## Films with (100) faces: mean nearest-neighbour distance and surface energy

This brief covers 11 films with (100) faces. The mean nearest-neighbour distance and surface energy in the table come from my PET-OMat-S calculations in UPET.

```
crystal	crystal structure	film	mean nearest-neighbour distance (Å)	surface energy (J/m²)
NbW3C4(100)	Imm2	5.9 Å	2.0901	3.292
RhGe(100)	Pnma	8.5 Å	2.4705	1.814
Co3Ag(100)	Pmmn	6.2 Å	2.4462	1.552
InSb(100)	I-4m2	11.9 Å	3.0314	0.243
FePd3(100)	Pmmn	8.9 Å	2.6625	1.408
Ti2N(100)	rutile	5.0 Å	2.0256	2.318
HfO2(100)	P4_2/nmc	10.8 Å	2.0307	0.980
SrCu2Sb2(100)	P4/nmm	9.2 Å	2.7394	0.520
ZrHfTi2N2(100)	Cmmm	3.5 Å	2.1225	2.037
NbWMoSi6(100)	Fmm2	6.8 Å	2.5741	1.960
Sr4BiSb(100)	I4mm	10.0 Å	3.3741	0.350
```

The mean nearest-neighbour distance and the surface energy tend to move in opposite directions in this table. NbWMoSi6(100) and HfO2(100) do not fit the tendency. With 2.5741 Å against 2.0307 Å, NbWMoSi6(100) has the larger mean nearest-neighbour distance, while its surface energy of 1.960 J/m² is higher than the 0.980 J/m² of HfO2(100). I find the highest surface energy for NbW3C4(100) (3.292 J/m²) and the lowest for InSb(100) (0.243 J/m²).